# Density of states near the Fermi level and maximum atomic spin moment across films with (110) faces

For 16 films with (110) faces, the density of states near the Fermi level and maximum atomic spin moment given below were calculated at the LDA level using CP2K. The geometries were not optimised in these runs but taken from relaxations performed with PBE.

| crystal | crystal structure | film | DOS within 0.2 eV of the Fermi level (states/eV per atom) | max. spin moment of an atom (μB) |
|---|---|---|---|---|
| MnNi2Ge(110) | Heusler | 6.2 Å | 0.6 | 4.166 |
| Mn2CoSi(110) | F-43m | 4.0 Å | 0.8 | 4.106 |
| MnNi(110) | P4/mmm | 10.2 Å | 0.7 | 4.048 |
| Fe2NiCu(110) | P4/mmm | 3.6 Å | 1.0 | 3.016 |
| FeCo(110) | CsCl type | 8.0 Å | 0.7 | 2.984 |
| Fe3Si(110) | Fm-3m | 4.0 Å | 1.1 | 2.909 |
| CrS2(110) | I-42d | 7.2 Å | 0.4 | 2.626 |
| AlFe(110) | CsCl type | 4.1 Å | 0.9 | 2.428 |
| TiVGe4(110) | F222 | 8.6 Å | 0.7 | 1.798 |
| AlCoNi(110) | half-Heusler | 3.9 Å | 1.3 | 1.402 |
| Al2CoAg(110) | P4/mmm | 4.1 Å | 0.7 | 0.627 |
| MnFeB8(110) | P2/m | 7.5 Å | 0.3 | 0.530 |
| Al2CoNi(110) | P4/mmm | 6.1 Å | 0.6 | 0.067 |
| TiCo2Sn(110) | Heusler | 4.3 Å | 1.0 | 0.000 |
| V3Al2Fe5(110) | – | 10 Å, Al at the surface | 0.8 | 0.000 |
| CoNiSi2(110) | Pmm2 | 4.4 Å | 0.8 | 0.000 |

For the 4 crystals that contain manganese, the maximum atomic spin moment averages 3.212 μB. The remaining crystals average 1.488 μB. No clear relation between maximum atomic spin moment and density of states near the Fermi level is evident in this table.